The table lists the calculated shear modulus, effective electron mass, bulk modulus and minimum optical phonon frequency of 19 crystals that contain chlorine. All values were obtained with PBE in the unnamed code.

```
crystal       structure  shear modulus (GPa)  electron mass (mₑ)  bulk modulus (GPa)  min. optical phonon at Γ (cm⁻¹)
GaAgAsCl     I2_12_12_1                 13.0                 0.1                  23                             27.6
CsAu3PCl           P3m1                  3.3                 0.2                  11                             13.0
Cd2AgCCl         P4/mmm                 23.7                 0.2                  72                            -71.7
Ag3Br2Cl          P-3m1                  7.8                 0.2                  40                             24.4
SrHgPCl            Pmm2                 10.8                 0.3                  22                             32.9
NaCuCl2            P3m1                  3.2                 0.3                  27                             22.5
Cs2Rb2BrCl3        P4mm                  6.8                 0.4                  15                             28.2
Na3CuCl4          P-43m                  4.2                 0.4                  22                             57.1
Cs2RbCl3         I4/mmm                  6.4                 0.4                  13                             27.8
LiAgCl2          Pmn2_1                  5.9                 0.4                  24                             24.2
Sr2SiN2Cl2         C2/m                 15.6                 0.5                  38                             77.9
Ca2BrCl3          P-6m2                  7.0                 0.5                  24                             32.7
Ba2SiN2Cl2         C2/m                 12.7                 0.5                  32                             69.5
LiGaAsCl     I2_12_12_1                 11.4                 0.5                  26                             48.8
BaClF            P4/nmm                 18.0                 0.6                  41                             75.8
SrCaNCl             R3m                 32.0                 0.6                  52                            105.3
Cs2SnCl6          Fm-3m                  4.2                 0.7                   8                             37.1
CaClF            P4/nmm                 22.4                 0.7                  46                            122.9
CsKPtBr3Cl3         R3m                  4.6                 0.8                   8                             11.8
```

The shear modulus and the bulk modulus tend to rise together: where the shear modulus is higher, the bulk modulus is mostly higher as well. Compared with NaCuCl2, Cs2Rb2BrCl3 has a higher shear modulus (6.8 GPa against 3.2 GPa) but a bulk modulus that is lower (15 GPa against 27 GPa). This pair runs against the tendency. Phonon frequencies below zero in this table are imaginary frequencies written with a negative sign. They indicate that this form of the structure is not stable.